For 9 point defects in crystals that contain tin, density of states near the Fermi level, distance to the site's neighbours and change in volume per atom were calculated with r2SCAN using the unnamed plane-wave code. The results are given below.

```
crystal      crystal structure                      defect  DOS within 0.4 eV of the Fermi level (states/eV per atom)  mean distance to neighbours (Å)  change in volume (%)
CoSn2                   I4/mcm  Bi-doped, cell of 24 atoms                                                      0.513                             3.18                   1.2
Ni3Cu2AgSn2               Cmmm                      25% Zn                                                      0.396                             2.74                   1.1
MnCo2Sn                Heusler  Bi-doped, cell of 32 atoms                                                      0.501                             2.61                   1.0
Si4Sn3                     R3m                    4.17% Al                                                      0.127                             2.56                   0.5
AuSn                 NiAs type                    12.5% Ag                                                      0.355                             2.87                   0.1
SiGe3Sn2                  P3m1                    5.56% In                                                      0.084                             2.59                  −0.1
GeSn2C                   P-4m2  Al-doped, cell of 32 atoms                                                      0.176                             2.28                  −1.8
Au5Sn                      R32  Ni-doped, cell of 24 atoms                                                      0.398                             2.85                  −2.4
Sr2RuSnO6                 I4/m  Al-doped, cell of 40 atoms                                                      0.213                             1.96                  −2.9
```

The highest density of states near the Fermi level in the table belongs to Bi-doped CoSn2 (0.513 states/eV per atom), the lowest to SiGe3Sn2 with 5.56% In (0.084 states/eV per atom). Crystals with a higher density of states near the Fermi level mostly have a larger distance to the site's neighbours as well. Bi-doped MnCo2Sn and AuSn with 12.5% Ag deviate from this tendency. Bi-doped MnCo2Sn has the higher density of states near the Fermi level of the two (0.501 states/eV per atom against 0.355 states/eV per atom), yet its distance to the site's neighbours is smaller than that of AuSn with 12.5% Ag (2.61 Å against 2.87 Å).